The longitudinal speed of sound, maximum zone-centre phonon frequency without LO shift and elastic constant C13 of crystals that contain ruthenium

The table lists the longitudinal speed of sound, maximum zone-centre phonon frequency without LO shift and elastic constant C13 of 11 crystals that contain ruthenium. The values were calculated with SevenNet-0 in SevenNet 0.13.0.

| crystal | structure | longitudinal speed of sound (km/s) | max. phonon at Γ, no LO shift (cm⁻¹) | C13 (GPa) |
|---|---|---|---|---|
| Sc2FeRuO6 | R3 | 6.5 | 518.4 | 112 |
| NiRuSn8 | I-4c2 | 3.2 | 158.4 | 51 |
| AlRu2Mo | P4/mmm | 5.8 | 283.3 | 232 |
| PdRuSn8 | I-4c2 | 3.0 | 151.6 | 46 |
| CoCuPtRu | P4mm | 4.6 | 274.6 | 190 |
| Co2Ni2RuSi10 | I4mm | 5.9 | 373.6 | 148 |
| Co3Ag5Ru2 | P-6m2 | 4.3 | 309.2 | 67 |
| YVRu2 | P4/mmm | 5.0 | 268.3 | 131 |
| Ba2RuSnO6 | P4/mmm | 5.8 | 620.1 | 98 |
| FeRuBi2O6 | R3 | 3.8 | 507.6 | 58 |
| Al3CoNiRu | P4mm | 6.5 | 355.5 | 176 |

The table shows a tendency. The higher the elastic constant C13, the higher the longitudinal speed of sound, in most cases. CoCuPtRu goes against this tendency when set beside Sc2FeRuO6. Its elastic constant C13 is higher (190 GPa against 112 GPa). Its longitudinal speed of sound is lower (4.6 km/s against 6.5 km/s). The lowest elastic constant C13 is found for PdRuSn8, with 46 GPa. The highest is found for AlRu2Mo, with 232 GPa. The mean elastic constant C13 is 65 GPa for the 3 crystals that contain tin. It is 139 GPa for the rest.